Point defects in crystals that contain strontium compared by distance to the site's neighbours and change in volume per atom

This table gives the distance to the site's neighbours and change in volume per atom of 10 point defects in crystals that contain strontium. The figures were calculated, using PET-OMat-S within UPET.

```
crystal       crystal structure                      defect  mean distance to neighbours (Å)  change in volume (%)
SrPd5                    P6/mmm  Zr-doped, cell of 36 atoms                             3.29                -1.226
NaSrAs                    P-62m  Te-doped, cell of 27 atoms                             3.22                 2.369
Sr2LaFeO6                   R-3  Ba-doped, cell of 30 atoms                             2.84                 1.196
SrSnB2O6                    R-3  Bi-doped, cell of 40 atoms                             2.28                 2.926
Sr2TiGeO6                 Fm-3m   P-doped, cell of 40 atoms                             2.22                 4.842
BaSrTi2O6                   R3m  Bi-doped, cell of 40 atoms                             2.21                 5.422
BaSr2MgGe2O8              P-3m1   F-doped, cell of 28 atoms                             2.17                 1.636
BaSrTiSnO6                  I-4  In-doped, cell of 40 atoms                             2.14                 2.300
Sr2ZrRuO6                  I4/m                     16.7% N                             2.01                 1.037
SrNi4O8                    R-3m                      25% Co                             1.88                -2.185
```

Sorting the crystals by change in volume per atom does not bring any clear order to the distance to the site's neighbours. The distance to the site's neighbours ranges from 1.88 Å for SrNi4O8 with 25% Co up to 3.29 Å for Zr-doped SrPd5.